The table lists the distance to the site's neighbours and change in volume per atom of 11 point defects in crystals that contain oxygen. I calculated all values with PBEsol in VASP 6.6.1.

```
crystal    crystal structure                                          defect  mean distance to neighbours (Å)  change in volume (%)
Ba2MnMoO6              Fm-3m                                         4.17% N                           1.8689                  1.05
AlInCu2O4              P-6m2                                        16.7% Si                           1.8928                  0.10
ReO3               ReO3 type                      Nb-doped, cell of 32 atoms                           1.9372                  1.16
BaGe2PbO6             P4/mmm                                          25% Al                           1.9639                 -0.68
Ta2O5                   Cmmm                                           10% N                           1.9948                 -0.36
Al2O3                   R-3c                      Fe-doped, cell of 40 atoms                           2.0093                  1.16
Si3GeO8                 Cmmm                                        8.33% Sb                           2.0300                  4.24
Mg3Zn5O8                  Pm                       F-doped, cell of 32 atoms                           2.1753                  2.03
Al2CdSO3                R-3m                      Ag-doped, cell of 28 atoms                           2.2183                 -0.60
Mg2ZnCdO4               Cmmm  6.25% F, −2% biaxial strain in the (110) plane                           2.2893                  1.53
BaTiO3                   R3m                                          25% La                           2.7435                 -3.12
```

The distance to the site's neighbours is largest for BaTiO3 with 25% La (2.7435 Å) and smallest for Ba2MnMoO6 with 4.17% N (1.8689 Å). I see no clear connection between the change in volume per atom and the distance to the site's neighbours of these crystals.